Each row of the table is one of 13 boron interstitials. The columns hold defect formation energy and density of states near the Fermi level. These were obtained from calculations with r2SCAN in the unnamed code.

```
crystal      crystal structure                                                                      defect  defect formation energy (eV)  DOS within 0.4 eV of the Fermi level (states/eV per atom)
TaNbC2                   P-6m2                                            B interstitial, cell of 49 atoms                         2.850                                                      0.355
PdTe2                CdI2 type                                            B interstitial, cell of 28 atoms                         2.198                                                      0.480
Sc2AlSi2                P4/mbm                                            B interstitial, cell of 31 atoms                         0.982                                                      0.359
ZrH2                    I4/mmm                                            B interstitial, cell of 25 atoms                         1.758                                                      0.260
CoSi2                 fluorite                                            B interstitial, cell of 49 atoms                         1.544                                                      0.259
TiNbB2                    Amm2                                            B interstitial, cell of 29 atoms                         2.225                                                      0.331
TiSi                      Pnma                                            B interstitial, cell of 33 atoms                         1.460                                                      0.389
Li                         fcc                                            B interstitial, cell of 37 atoms                         1.793                                                      0.429
Co2Ni2Si7Ge               Fmm2                                            B interstitial, cell of 25 atoms                         3.625                                                      0.192
TaN                    WC type  B interstitial, −2.4% biaxial strain in the (0001) plane, cell of 37 atoms                         6.686                                                      0.199
Ti3MoN2                   Imm2     B interstitial, −3% biaxial strain in the (001) plane, cell of 31 atoms                        −0.570                                                      0.558
ThLuAl6                  P-6m2                                            B interstitial, cell of 25 atoms                         1.191                                                      0.362
Ta4Co3                  P6/mmm                                            B interstitial, cell of 29 atoms                         0.283                                                      0.840
```

As a rule, the density of states near the Fermi level is lower in crystals whose defect formation energy is higher. Compare the B interstitial in PdTe2 with the B interstitial in Sc2AlSi2. The defect formation energy is 2.198 eV for the B interstitial in PdTe2 and 0.982 eV for the B interstitial in Sc2AlSi2, so it is higher for the B interstitial in PdTe2. The density of states near the Fermi level is 0.480 states/eV per atom for the B interstitial in PdTe2 and 0.359 states/eV per atom for the B interstitial in Sc2AlSi2, which is higher for the B interstitial in PdTe2.

Another exception is the B interstitial in TaNbC2 compared with the B interstitial in CoSi2. The B interstitial in TaNbC2 has the higher defect formation energy, at 2.850 eV against 1.544 eV. Its density of states near the Fermi level is nonetheless higher, at 0.355 states/eV per atom against 0.259 states/eV per atom. The density of states near the Fermi level ranges from 0.192 states/eV per atom for the B interstitial in Co2Ni2Si7Ge to 0.840 states/eV per atom for the B interstitial in Ta4Co3.

All defects are treated as neutral. The defect energies assume that atoms are exchanged with the pure elements.